### Elastic constant C44 and volume per atom in a set of crystals of space group R-3m

We list 13 crystals of space group R-3m in the table below. Each row shows the elastic constant C44 and volume per atom of one crystal. These values were computed with SevenNet-0 in SevenNet.

```
crystal,C44 (GPa),volume per atom (Å³)
BaPbI2F2,3.98,33.6
V2CoRuSi2,75.62,14.6
ScAuTe2,8.90,33.3
ZnBeS2,14.67,14.4
Al4CoNi2Ru,37.89,12.4
Y2ScAlN4,98.20,12.4
Zr3NbO8,120.47,11.2
Au2ClO3,9.39,16.1
MgPtO2,44.98,11.7
Zn2AlGa3O8,60.17,10.5
CoNiPt4Ru2,15.71,14.1
Co3RuSi8,26.33,13.4
Sr2Pt3O8,34.40,14.7
```

The highest elastic constant C44 belongs to Zr3NbO8. The lowest elastic constant C44 belongs to BaPbI2F2. As a rule, a higher elastic constant C44 goes with a smaller volume per atom in this table. V2CoRuSi2 and Al4CoNi2Ru form an exception. V2CoRuSi2 has the higher elastic constant C44 of the two, with 75.62 GPa against 37.89 GPa. Its volume per atom, however, is larger, with 14.6 Å³ against 12.4 Å³.